What you see in the table are the volume per atom and band gap of 12 crystals that contain gallium, calculated with BLYP using SIESTA. The column with the mean atomic mass needs no calculation at all. You can read it off the formula.

| crystal | mean atomic mass (u) | volume per atom (Å³) | band gap (eV) |
|---|---|---|---|
| Ta3Ga (Pm-3n) | 153.14 | 18.082 | 0.000 |
| V3Ga (Pm-3n) | 55.64 | 14.224 | 0.000 |
| ScGaN2 (P3m1) | 35.67 | 13.753 | 1.956 |
| GaInCu2O4 (Pnnm) | 46.95 | 13.518 | 0.238 |
| YAlGa2N4 (Cmm2) | 38.92 | 13.511 | 1.473 |
| AlGa2In3Cu6O12 (P-31m) | 45.17 | 13.298 | 0.316 |
| YAl2Ga4InN8 (Cm) | 40.54 | 13.262 | 1.535 |
| YAl2GaN4 (Pm) | 33.58 | 13.203 | 2.053 |
| GaN (zinc blende) | 41.87 | 12.300 | 1.350 |
| GaInO3 (R-3) | 46.51 | 12.211 | 0.979 |
| Ga4GeO8 (C2/m) | 36.89 | 11.866 | 1.460 |
| GaAl3N4 (P-4m2) | 25.84 | 11.287 | 3.281 |

Averaged over the 6 crystals that contain nitrogen, the band gap is 1.941 eV. Over the remaining crystals it is 0.499 eV. Roughly speaking, the crystals with the higher mean atomic mass are the ones with the smaller band gap, though there are exceptions. One pair that breaks the pattern is YAl2Ga4InN8 and Ga4GeO8. The mean atomic mass of YAl2Ga4InN8 is 40.54 u and that of Ga4GeO8 is 36.89 u, yet the band gap of YAl2Ga4InN8, 1.535 eV, is larger than the 1.460 eV of Ga4GeO8.